### Results for crystals that contain palladium: density of states near the Fermi level, degree of spin polarisation near the Fermi level and maximum atomic spin moment

For 16 crystals that contain palladium, the density of states near the Fermi level, degree of spin polarisation near the Fermi level and maximum atomic spin moment were calculated with PBEsol using FLEUR MaX-R8.1, and the results are collected in the table below. Before these calculations, all structures had been relaxed with PBE. The calculations do not produce the mean atomic mass, which is determined by the formula of each crystal.

```
crystal             DOS within 0.2 eV of the Fermi level (states/eV per atom)  mean atomic mass (u)  degree of spin polarisation (%)  max. spin moment of an atom (μB)
FePd (CsCl type)                                                          1.5                    81                               83                              3.15
Ni3Pd2 (C2/m)                                                             1.7                    78                               80                              0.81
CoNi2Pd (Cmmm)                                                            1.4                    71                               77                              1.91
CoNi2Pd (C2/m)                                                            1.3                    71                               75                              1.87
Co4Pd (Immm)                                                              1.1                    68                               73                              1.82
Co3Pd2 (R-3m)                                                             1.0                    78                               69                              1.98
Co2NiPd (P-6m2)                                                           1.1                    71                               69                              1.87
FeCoNiPd (P4mm)                                                           1.0                    70                               69                              2.79
Ni2PdPt (Pmmm)                                                            1.6                   105                               65                              0.79
Fe2CoNiPd2 (Amm2)                                                         0.8                    74                               64                              2.99
Fe5Co4Pd (P4/mmm)                                                         0.7                    62                               56                              2.91
CoPdB (Fmmm)                                                              0.9                    59                               50                              1.10
Mn2PdPt (Pmmm)                                                            0.4                   103                               29                              3.96
FeAuPd6 (P4/mmm)                                                          1.0                   111                               28                              3.36
Fe2Ni3Pd2Ru (Pmm2)                                                        1.1                    75                                6                              3.06
MnNiPdPt (Pmmm)                                                           0.9                   104                                2                              3.60
```

The density of states near the Fermi level and the degree of spin polarisation near the Fermi level broadly move together: crystals with a higher density of states near the Fermi level mostly show a higher degree of spin polarisation near the Fermi level. For Fe2Ni3Pd2Ru and Fe2CoNiPd2 the pattern is reversed: Fe2Ni3Pd2Ru has the higher density of states near the Fermi level (1.1 states/eV per atom vs 0.8 states/eV per atom) but the lower degree of spin polarisation near the Fermi level (6 % vs 64 %). The comparison of Ni2PdPt with Co4Pd also runs counter to the trend. With 1.6 states/eV per atom, Ni2PdPt has the higher density of states near the Fermi level (the value for Co4Pd is 1.1 states/eV per atom), but its degree of spin polarisation near the Fermi level of 65 % is lower than the 73 % obtained for Co4Pd. For the 3 entries that contain platinum, the mean degree of spin polarisation near the Fermi level comes to 32 %. For all other entries it is 61 %.